**Band gaps of crystals with the cubic perovskite structure**

The table lists the band gaps of 6 crystals with the cubic perovskite structure, calculated with AM05 in Quantum ESPRESSO 7.5. All structures had been relaxed beforehand with PBEsol. Mean atomic masses need no calculation of the kind above. They are read off the chemical formula.

| crystal | mean atomic mass (u) | band gap (eV) |
|---|---|---|
| ScFeS3 | 39 | 0.00 |
| LaAlO3 | 43 | 3.42 |
| LaFeO3 | 49 | 0.00 |
| AgNbO3 | 50 | 1.40 |
| AgSbO3 | 56 | 0.00 |
| TaAgO3 | 67 | 1.63 |

The band gap does not follow the mean atomic mass in any clear way here.